### Calculated minimum optical phonon frequency and formation energy for crystals of four elements

For 17 crystals of four elements the calculated minimum optical phonon frequency and formation energy are given below. The calculations used MACE-MPA-0 and were run in MACE 0.3.16.

```
crystal       structure  min. optical phonon at Γ (cm⁻¹)  formation energy (eV/atom)
YZnAlPd           F-43m                             76.7                       −0.61
Ba2Ti2Te3Se3      P-6m2                            −35.2                       −1.29
AlInB2N4          P-4m2                            130.3                       −0.51
Ti2SnN2O           I4mm                            −40.2                       −1.26
Mg4ZnCdAs4           Pm                             45.0                       −0.44
Ba3TaSn2O9       P4/mmm                            −38.2                       −2.60
NaHf2AlO6        P4/mmm                           −325.9                       −2.55
TiSnPb2O6         Fm-3m                           −142.5                       −1.98
Ca3Sc2HfO9        P-3m1                           −191.7                       −3.03
ZrHf4Pb5O15        Cmm2                            −59.6                       −2.70
La3Sc2TiO9         Cmmm                           −163.8                       −3.48
CoIr2RuSi8         P4mm                             71.9                       −0.44
Si2GeSnC2          Imm2                             78.3                        0.18
NaP2HO6             R32                          −1100.6                       −1.37
RbSn2Sb3O12         R-3                             23.0                       −1.51
Fe7RhRe4Si4       P-43m                            −79.4                       −0.01
LaAl2AsO6           R32                           −231.3                       −2.64
```

Of all entries, Si2GeSnC2 shows the highest formation energy (0.18 eV/atom) and La3Sc2TiO9 the lowest (−3.48 eV/atom). Crystals with a higher formation energy tend to have a higher minimum optical phonon frequency as well, though not in every case. The tendency does not hold for NaP2HO6 and ZrHf4Pb5O15. Although NaP2HO6 has the higher formation energy, −1.37 eV/atom compared with −2.70 eV/atom, its minimum optical phonon frequency of −1100.6 cm⁻¹ is lower than the −59.6 cm⁻¹ of ZrHf4Pb5O15. Comparing Fe7RhRe4Si4 with RbSn2Sb3O12 gives one more exception. The minimum optical phonon frequency of Fe7RhRe4Si4 is lower than that of RbSn2Sb3O12 (−79.4 cm⁻¹ and 23.0 cm⁻¹), even though Fe7RhRe4Si4 has the higher formation energy (−0.01 eV/atom and −1.51 eV/atom). Among the 10 crystals that contain oxygen, the mean formation energy is −2.31 eV/atom, compared with −0.45 eV/atom for the remaining ones.

In the phonon table, a negative frequency stands for an imaginary one. An imaginary frequency means that the structure is not stable in this form.